This table holds calculated values of the surface energy and mean nearest-neighbour distance for 9 films with (110) faces, obtained with Stillinger-Weber in LAMMPS 22 Jul 2025.

| crystal | crystal structure | film | surface energy (J/m²) | mean nearest-neighbour distance (Å) |
|---|---|---|---|---|
| GaN(110) | zinc blende | 8.0 Å | 2.416 | 1.95 |
| ZnS(110) | zinc blende | 17.0 Å | 1.192 | 2.34 |
| Zn2CdS3(110) | Cmc2_1 | 5.8 Å | 1.061 | 2.38 |
| CdS(110) | zinc blende | 18.6 Å | 0.919 | 2.53 |
| HgS(110) | zinc blende | 6.2 Å | 0.662 | 2.54 |
| Cd3SeS2(110) | Cmc2_1 | 12.6 Å | 0.856 | 2.54 |
| CdSe(110) | zinc blende | 10.9 Å | 0.781 | 2.62 |
| HgSe(110) | zinc blende | 8.8 Å | 0.532 | 2.63 |
| HgZnTe2(110) | I-42d | 13.4 Å | 0.560 | 2.68 |

- In most cases, a crystal with a higher surface energy has a smaller mean nearest-neighbour distance.
- An exception is CdSe(110): its surface energy of 0.781 J/m² is higher than that of HgS(110) (0.662 J/m²), while its mean nearest-neighbour distance of 2.62 Å is larger than that of HgS(110) (2.54 Å).
- Of the crystals in the table, 3 contain mercury. Their mean surface energy is 0.585 J/m², that of the others 1.204 J/m².